Layer spacing, mean nearest-neighbour distance, energy above the bulk and band gap of sheets that contain sulfur

The table lists the layer spacing, mean nearest-neighbour distance, energy above the bulk and band gap of 9 sheets that contain sulfur, calculated with PBE+D3(BJ) in GPAW 26.7.0.

```
crystal         form  layer spacing (Å)  mean nearest-neighbour distance (Å)  energy above the bulk (J/m²)  band gap (eV)
HfSn2S6     2 layers              5.849                               2.5611                           0.3           0.97
ZrTiSeS5    2 layers              8.968                               2.3428                           0.4           0.25
PtSnSeS3    2 layers              5.402                               2.4475                           0.5           0.96
Hf3Te3Se2S  2 layers              6.371                               2.6918                           0.5           0.00
ZrSeS       5 layers              5.892                               2.5962                           0.5           0.43
ScNbS4      2 layers              5.606                               2.4588                           0.5           0.00
Ti2SeS3     3 layers              5.934                               2.4258                           0.5           0.16
TiVS4       2 layers              5.592                               2.3649                           0.6           0.00
TaTeS       3 layers              6.393                               2.5764                           0.7           0.00
```

Similar band gap does not mean similar energy above the bulk: HfSn2S6 and PtSnSeS3 have band gaps of 0.97 eV and 0.96 eV, yet energies above the bulk of 0.3 J/m² and 0.5 J/m². Band gap and energy above the bulk mostly change in opposite directions, with larger band gaps going along with lower energies above the bulk. Compare PtSnSeS3 and ZrTiSeS5. With 0.96 eV, the band gap of PtSnSeS3 is larger than the 0.25 eV of ZrTiSeS5, yet its energy above the bulk, 0.5 J/m², is higher than 0.4 J/m².